# Computed distance to the site's neighbours and maximum gap near the Fermi level across point defects in crystals that contain gallium

Here we look at 10 point defects in crystals that contain gallium. Their distance to the site's neighbours and maximum gap near the Fermi level were calculated in the unnamed code with PBEsol, and the table below shows the results.

| crystal | crystal structure | defect | mean distance to neighbours (Å) | max. gap near the Fermi level (eV) |
|---|---|---|---|---|
| Al4GaInN6 | Cm | C-doped, cell of 48 atoms | 1.993 | 2.0 |
| AlGa7N8 | P3m1 | 3.57% Mg | 2.028 | 2.0 |
| Ga2InP3 | I-4m2 | Sn-doped, cell of 30 atoms | 2.530 | 1.1 |
| AgGaS2 | I-42d | In-doped, cell of 32 atoms | 2.461 | 0.8 |
| AlGaIn2P4 | Cm | 12.5% Si, −2% biaxial strain in the (001) plane | 2.289 | 1.2 |
| GaP | wurtzite | 6.25% Se | 2.576 | 0.5 |
| ScGaCu2O4 | P-3m1 | Hg-doped, cell of 32 atoms | 2.272 | 0.9 |
| GaN | wurtzite | 12.5% O, +2% biaxial strain in the (0001) plane | 2.024 | 1.2 |
| Cs2LiGaH4F2 | C2/m | Sn-doped, cell of 40 atoms | 1.976 | 1.5 |
| Ga2O3 | C2/m | P-doped, cell of 40 atoms | 2.128 | 1.3 |

The distance to the site's neighbours is largest for GaP with 6.25% Se, at 2.576 Å, and smallest for Sn-doped Cs2LiGaH4F2, at 1.976 Å. As a rule, though not without exceptions, the crystals whose maximum gap near the Fermi level is larger are those whose distance to the site's neighbours is smaller.

Not every pair follows the trend. Compare AlGa7N8 with 3.57% Mg and Sn-doped Cs2LiGaH4F2: the maximum gap near the Fermi level is 2.0 eV for AlGa7N8 with 3.57% Mg and 1.5 eV for Sn-doped Cs2LiGaH4F2, while the distance to the site's neighbours is 2.028 Å and 1.976 Å, so here the distance to the site's neighbours is larger for the crystal whose maximum gap near the Fermi level is larger. The 3 crystals that contain phosphorus have a mean distance to the site's neighbours of 2.465 Å, while the others average 2.126 Å.